### Calculated net spin moment per atom and density of states near the Fermi level for crystals that contain iron

For 8 crystals that contain iron, the table gives the net spin moment per atom and density of states near the Fermi level calculated with r2SCAN in VASP 6.6.1. Unlike the other columns, the mean atomic mass comes directly from the formula.

| crystal | structure | mean atomic mass (u) | net moment per atom (μB) | DOS within 0.2 eV of the Fermi level (states/eV per atom) |
|---|---|---|---|---|
| MnFeNi3Pd3 | P-4m2 | 76 | 1.294 | 0.5 |
| Sr2FeWSe6 | Fm-3m | 89 | 0.399 | 0.5 |
| FeCu3 | Fm-3m | 62 | 0.768 | 0.5 |
| MnFeCo3Ni3 | P-4m2 | 58 | 1.751 | 0.6 |
| Fe3PdN | Pm-3m | 58 | 1.760 | 0.6 |
| FeIr7 | Fm-3m | 175 | 0.564 | 0.7 |
| FeGe | P6_3/mmc | 64 | 1.237 | 0.8 |
| FeNi2Pt | P-3m1 | 92 | 1.173 | 1.1 |

Where the net spin moment per atom is larger, the mean atomic mass tends to be lower. MnFeNi3Pd3 and FeCu3 go against this tendency. The net spin moment per atom of MnFeNi3Pd3 is larger (1.294 μB against 0.768 μB), but its mean atomic mass is higher (76 u against 62 u). Net spin moment per atom averages 1.406 μB among the 3 crystals that contain nickel and 0.946 μB among the others.